The table below lists the electron affinity, ionisation energy and band gap of 11 films that contain silicon, calculated with PBE in SIESTA 5.4.2.

```
crystal,crystal structure,film,electron affinity (eV),ionisation energy (eV),band gap (eV)
BaSiN2(001),Cmce,3.8 Å,0.72,2.342,1.624
SiGe(100),Pnma,"19.6 Å, H-capped",3.79,4.231,0.437
SnGeSiC(11-20),P3m1,7.5 Å,4.26,4.473,0.209
SiGe3Sn2(010),Cm,"8.5 Å, H-capped",3.48,4.542,1.059
Si2GeC(11-20),P3m1,7.1 Å,4.26,4.620,0.359
SiSn(110),zinc blende,"6.4 Å, H-capped",3.27,4.719,1.444
Si3Ge(100),P2/m,"6.4 Å, H-capped",3.46,4.827,1.371
SiC(110),zinc blende,"12.3 Å, H-capped",3.26,5.081,1.825
LiCuSi4N6(110),–,"9 Å, Cu at the surface",2.73,5.263,2.531
LiSi2N3(110),Cmc2_1,13.8 Å,1.82,5.473,3.657
SiO2(0001),P3_221,5.5 Å,4.85,8.290,3.438
```

- The band gap ranged from 0.209 eV for SnGeSiC(11-20) to 3.657 eV for LiSi2N3(110).
- In most cases, the crystals with the larger band gap also showed the higher ionisation energy.
- Comparing BaSiN2(001) with Si2GeC(11-20) gave an exception. BaSiN2(001) had a larger band gap, 1.624 eV against 0.359 eV, and still an ionisation energy that was lower, 2.342 eV against 4.620 eV.
- The 5 crystals that contain germanium had a mean band gap of 0.687 eV, the others one of 2.420 eV.